### Energy above the bulk and mean nearest-neighbour distance in sheets that contain cadmium, computed values

Below are 7 sheets that contain cadmium. We calculated their energy above the bulk and mean nearest-neighbour distance with rVV10, using the unnamed code.

| crystal | form | energy above the bulk (J/m²) | mean nearest-neighbour distance (Å) |
|---|---|---|---|
| CdPbTe2 | single layer | 0.82 | 2.93 |
| CdSnSeS | single layer | 0.37 | 2.64 |
| CdGeSe3 | single layer | 0.57 | 2.69 |
| Cd2AsPSe6 | 2 layers | 0.37 | 2.41 |
| CdNiCl4 | single layer | 0.27 | 2.48 |
| CdFeBr4 | 2 layers | 0.28 | 2.69 |
| CdAgSb3 | single layer | 0.54 | 2.92 |

Of all crystals in the table, CdPbTe2 has the largest mean nearest-neighbour distance (2.93 Å). Cd2AsPSe6 has the smallest mean nearest-neighbour distance (2.41 Å). Crystals with a larger mean nearest-neighbour distance tend to have a higher energy above the bulk as well. The trend is not strict. For CdFeBr4 the mean nearest-neighbour distance is 2.69 Å, for CdSnSeS it is 2.64 Å. So CdFeBr4 has the larger mean nearest-neighbour distance. But the energy above the bulk of CdFeBr4 (0.28 J/m²) is lower than that of CdSnSeS (0.37 J/m²).